## Crystals that contain tellurium: formation energy and maximum zone-centre phonon frequency without LO shift

We calculated formation energy and maximum zone-centre phonon frequency without LO shift for 10 crystals that contain tellurium with PBE, using the unnamed plane-wave code, and put the results in the table below.

| crystal | structure | formation energy (eV/atom) | max. phonon at Γ, no LO shift (cm⁻¹) |
|---|---|---|---|
| Pb6TeSe4S | P-6m2 | -0.457 | 183.2 |
| In4CdAs4Te | R3m | -0.261 | 208.4 |
| CdHgTeS | R3m | -0.293 | 240.4 |
| MgCdTe2 | Cm | -0.667 | 251.3 |
| Cd3TeS2 | P3m1 | -0.550 | 272.6 |
| Cr4AlCuTe8 | F-43m | -0.232 | 281.1 |
| Mg2Hg2TeSe3 | P3m1 | -0.640 | 287.9 |
| ScSbTeS2 | Imm2 | -0.699 | 323.9 |
| La4Te3N2 | Pnnm | -1.562 | 474.4 |
| BaNaLaTeO6 | F-43m | -2.139 | 722.1 |

- Maximum zone-centre phonon frequency without LO shift and formation energy mostly pull in opposite directions in this table.
- Cr4AlCuTe8 and Pb6TeSe4S don't follow the trend. The maximum zone-centre phonon frequency without LO shift of Cr4AlCuTe8 is 281.1 cm⁻¹, that of Pb6TeSe4S 183.2 cm⁻¹, yet Cr4AlCuTe8 has the higher formation energy: -0.232 eV/atom against -0.457 eV/atom.
- Cr4AlCuTe8 has the highest formation energy here, -0.232 eV/atom. At the other end is BaNaLaTeO6, with -2.139 eV/atom.